### Exercise: density of states near the Fermi level and Fermi velocity for a set of crystals of space group R3m

Consider the following 11 crystals of space group R3m. Their density of states near the Fermi level and Fermi velocity were calculated using VASP at the r2SCAN level, and the results are given in the table. Before these calculations were made, each structure was relaxed using PBE+D3(BJ). The mean atomic mass column is obtained from the formula alone, not from the computed results.

| crystal | DOS within 0.2 eV of the Fermi level (states/eV per atom) | mean atomic mass (u) | mean Fermi velocity (×10⁵ m/s) |
|---|---|---|---|
| MgCuPCl | 0.25 | 39 | 6.45 |
| AlAuPI | 0.28 | 95 | 4.95 |
| NbSbCl | 0.47 | 83 | 4.67 |
| AlAuPCl | 0.22 | 73 | 4.39 |
| AlAuPBr | 0.23 | 84 | 4.30 |
| ReTeSe | 0.76 | 131 | 3.24 |
| NbSbI | 0.96 | 114 | 2.74 |
| NbS2 | 0.84 | 52 | 2.47 |
| NbSeS | 0.86 | 68 | 2.38 |
| VTeSe | 0.18 | 86 | 2.09 |
| MgMnPCl | 0.29 | 36 | 1.98 |

In this table there is no clear relation between the Fermi velocity and the density of states near the Fermi level. Splitting the table, the mean density of states near the Fermi level is 0.78 states/eV per atom for the 4 crystals that contain niobium and 0.32 states/eV per atom for the remaining ones. At one end of the range of densities of states near the Fermi level stands NbSbI, with 0.96 states/eV per atom. At the other end is VTeSe, with 0.18 states/eV per atom.